### Films with (11-20) faces: minimum direct gap and surface energy

The data cover 10 films with (11-20) faces. For each one the table gives the minimum direct gap and surface energy. We calculated them with optB88-vdW, using CP2K.

| crystal | crystal structure | film | minimum direct gap (eV) | surface energy (J/m²) |
|---|---|---|---|---|
| Si2GeC(11-20) | P6_3mc | 6.9 Å | 0.50 | 0.442 |
| AlGaAsN(11-20) | P3m1 | 5.4 Å | 0.74 | 0.562 |
| InAlSb2(11-20) | P3m1 | 6.7 Å | 0.98 | 0.498 |
| ZnSiN2(11-20) | P3m1 | 6.1 Å | 1.26 | 1.231 |
| CdTe(11-20) | wurtzite | 11.5 Å | 1.39 | 0.296 |
| SnPbSe2(11-20) | R-3m | 4.3 Å | 1.43 | 0.309 |
| Hf2CN4(11-20) | P-3m1 | 8.8 Å | 2.02 | 1.648 |
| ZnCdTeSe(11-20) | R3m | 4.3 Å | 2.07 | 0.340 |
| RbLaS2(11-20) | R-3m | 8.5 Å | 2.37 | 0.766 |
| Li2ClF(11-20) | P3m1 | 14.2 Å | 5.35 | 0.105 |

Knowing the surface energy of a crystal here does not help predict its minimum direct gap. Li2ClF(11-20) has the largest minimum direct gap in the table, 5.35 eV. Si2GeC(11-20) has the smallest minimum direct gap, 0.50 eV.